**Results table: density, mean nearest-neighbour distance and formation energy of crystals that contain carbon**

Below are 9 crystals that contain carbon with their density, mean nearest-neighbour distance and formation energy, as calculated using the unnamed plane-wave code with r2SCAN+rVV10. Unlike the other columns, the mean atomic mass is taken from the formula rather than calculated.

```
crystal            density (g/cm³)  mean nearest-neighbour distance (Å)  mean atomic mass (u)  formation energy (eV/atom)
GePb5C4 (R3m)                9.260                               2.3334                 115.7                      1.2428
Ti2GaC (R-3m)                5.464                               2.2809                  44.4                     -0.8649
Hf4C3O (Cmmm)               13.011                               2.2763                  95.7                     -1.6162
GeSn6C5 (P3m1)               6.625                               2.2169                  70.4                      0.7125
Si3Ge2Sn2C3 (R3m)            5.176                               2.1409                  50.3                      0.3400
Si3GeSnC3 (P3m1)             4.628                               1.9908                  39.0                      0.3482
NbSi6C7 (R3m)                3.776                               1.9024                  24.7                     -0.2231
Se2C (Cmce)                  3.329                               1.6939                  56.7                      0.6755
CO2 (Pbcn)                   1.771                               1.1607                  14.7                     -1.3937
```

- Density and mean nearest-neighbour distance tend to rise together here, with some exceptions.
- Against the tendency, Hf4C3O shows a higher density than GePb5C4 (13.011 g/cm³ vs. 9.260 g/cm³), while its mean nearest-neighbour distance is smaller (2.2763 Å vs. 2.3334 Å).
- Of all entries, Hf4C3O has the highest density at 13.011 g/cm³, while CO2 has the lowest at 1.771 g/cm³.